Calculated band gaps of crystals of space group R3m

In this example, 14 crystals of space group R3m are compared. Their band gaps were calculated with G0W0@PBE, using VASP 6.6.1. The crystal structures used here had been relaxed beforehand with a different method, PBEsol. The mean atomic mass in the table is not a result of the calculations. It follows directly from the formula.

| crystal | band gap (eV) | mean atomic mass (u) |
|---|---|---|
| ZnGaPS | 2.80 | 50 |
| VTl3SeS3 | 2.65 | 105 |
| LiAlSe2 | 2.32 | 48 |
| Al5As3P2 | 2.03 | 42 |
| AlGa3As3P | 1.70 | 61 |
| BeHgS2 | 1.69 | 68 |
| MgGeSeS | 1.30 | 52 |
| AlBSbAs | 1.22 | 59 |
| AlBP2 | 1.18 | 25 |
| AlBAs2 | 1.05 | 47 |
| B2SbP | 0.84 | 44 |
| Y2Ni2BiSb | 0.69 | 104 |
| Si3Sn | 0.60 | 51 |
| GePbSeS | 0.23 | 98 |

The smallest band gap in this set, 0.23 eV, belongs to GePbSeS, and the largest band gap, 2.80 eV, belongs to ZnGaPS. No clear relation between band gap and mean atomic mass can be seen in this table. The table can be split into the 3 crystals that contain antimony and the rest. The mean band gap is 0.92 eV for the first group and 1.60 eV for the second.